## Mean nearest-neighbour distance and formation energy calculated for crystals of space group Pmm2

For 17 crystals of space group Pmm2, the mean nearest-neighbour distance and formation energy were calculated with LDA using SIESTA and are given below.

```
crystal,mean nearest-neighbour distance (Å),formation energy (eV/atom)
Ca2TiRuO6,2.0132,-2.930
ScNbPb2O6,2.0499,-2.703
V2O5,1.7558,-2.568
CdSn5O6,2.1858,-1.437
KGaSeO,2.1988,-1.307
ZrTi2TaSi8,2.4992,-0.633
Zr2TiVSi4,2.5516,-0.586
Zr2TiWSi4,2.5701,-0.480
CoNiSiGe,2.3322,-0.380
Ta3VSi4,2.5663,-0.346
ZnCd3Pt3Sn,2.7711,-0.188
In2Ni3Pd3Sb2,2.5439,-0.172
TaNb3Bi2As2,2.6822,-0.115
In4BiSbP2,2.6406,-0.049
NiW,2.5179,0.056
In2Ni3Ag3Sb2,2.5724,0.115
Na2Cd2TeC,2.5004,0.255
```

As a tendency, the formation energy is higher for the crystals with a larger mean nearest-neighbour distance. ZnCd3Pt3Sn and Na2Cd2TeC run against this tendency. The mean nearest-neighbour distance is 2.7711 Å for ZnCd3Pt3Sn and 2.5004 Å for Na2Cd2TeC, but the formation energy of ZnCd3Pt3Sn, −0.188 eV/atom, is lower than that of Na2Cd2TeC, 0.255 eV/atom. In this set, V2O5 has the smallest mean nearest-neighbour distance, 1.7558 Å, and ZnCd3Pt3Sn the largest, 2.7711 Å.